Minimum direct gaps for a set of crystals that contain fluorine

This table holds calculated values of the minimum direct gaps for 15 crystals that contain fluorine, obtained with HSE06@PBE in GPAW 26.7.0. We use crystal structures that were relaxed beforehand with PBE. Unlike the other values, the mean atomic mass follows from the formula and requires no calculation.

```
crystal	mean atomic mass (u)	minimum direct gap (eV)
CaLiAlF6 (P-31c)	21	9.92
KMgF3 (cubic perovskite)	24	9.47
K2SiF6 (Fm-3m)	24	9.46
LiYF4 (R-3m)	29	8.94
SrMgF4 (P4/mmm)	31	7.95
AlPbH2O2F3 (P-1)	36	6.03
Ga4N3F3 (C2)	38	2.36
BaMgF4 (Pmn2_1)	40	7.92
MgHgF4 (Cmmm)	50	4.38
RbF (rock salt)	52	7.60
Cs2SnF6 (P-3m1)	55	7.59
CaMgI2F2 (R-3m)	59	4.61
RbHg2BO3F2 (R32)	65	3.24
Rb2BrF (P4/mbm)	67	4.68
CsCdIF2 (Pmmm)	82	3.21
```

The minimum direct gap ranges from 2.36 eV for Ga4N3F3 to 9.92 eV for CaLiAlF6. In most cases, a crystal with a larger minimum direct gap has a lower mean atomic mass. Rb2BrF and Ga4N3F3 go against this tendency: Rb2BrF has the larger minimum direct gap (4.68 eV against 2.36 eV), yet its mean atomic mass is higher (67 u against 38 u).